# Table of density and lattice parameter a, crystals of space group P4/mbm that contain gallium

This table holds calculated density and lattice parameter a for 9 crystals of space group P4/mbm that contain gallium. The method was PET-OMat-S, and the program was UPET 0.3.1. The mean atomic mass is not a calculated result. It follows from the formula.

| crystal | mean atomic mass (u) | density (g/cm³) | a (Å) |
|---|---|---|---|
| LiSc2Ga2 | 47 | 4.01 | 6.9072 |
| V2Ga5 | 64 | 6.88 | 9.0056 |
| Mn2Ga5 | 65 | 7.30 | 8.8061 |
| Ga5Mo2 | 77 | 7.87 | 9.0923 |
| Zr3Ga2 | 83 | 6.83 | 7.3422 |
| Ga2Mo3 | 85 | 9.22 | 6.7540 |
| GaTlTeSe | 120 | 6.60 | 8.4595 |
| Hf3Ga2 | 135 | 11.56 | 7.2269 |
| Ta3Ga2 | 136 | 13.53 | 6.8987 |

The density is highest for Ta3Ga2 and lowest for LiSc2Ga2. The two values are 13.53 g/cm³ and 4.01 g/cm³. In most cases, where the density is higher, the mean atomic mass is higher. Compare Mn2Ga5 and GaTlTeSe. Mn2Ga5 has the higher density, 7.30 g/cm³ against 6.60 g/cm³. Its mean atomic mass, 65 u, is still lower than the 120 u of GaTlTeSe. The volume per atom is 30.23 Å³ for GaTlTeSe and 14.90 Å³ for Mn2Ga5. The extra room outweighs the heavier atoms. That is why GaTlTeSe is the less dense crystal.